# Calculated minimum direct gaps of crystals that contain lithium

Calculations with LDA, run in FLEUR, supply the minimum direct gaps of the 8 crystals that contain lithium in the table. All calculations start from structures that PBE had already relaxed. Unlike the other columns, the mean atomic mass needs no calculation, since the formula fixes it.

| crystal | structure | minimum direct gap (eV) | mean atomic mass (u) |
|---|---|---|---|
| LiAlO2 | R-3m | 6.2 | 16 |
| NaLi3H4 | Pmmm | 3.2 | 6 |
| NaLiTa2O6 | Cmmm | 2.7 | 49 |
| Li2ZnO2 | P2_1/c | 2.3 | 22 |
| LiInO2 | P-6m2 | 0.7 | 38 |
| LiTl2Bi3Se6 | C2/m | 0.7 | 126 |
| LiBiO3 | R-3c | 0.6 | 53 |
| Li2AgSb | Cmcm | 0.1 | 61 |

On the whole, the mean atomic mass falls as the minimum direct gap rises: where the minimum direct gap is larger, the mean atomic mass is mostly lower. One exception involves LiTl2Bi3Se6 and LiBiO3. Although LiTl2Bi3Se6 has the larger minimum direct gap, with 0.7 eV against 0.6 eV, its mean atomic mass of 126 u is higher than that of LiBiO3, 53 u. Of all entries, LiAlO2 shows the largest minimum direct gap (6.2 eV), while Li2AgSb shows the smallest (0.1 eV).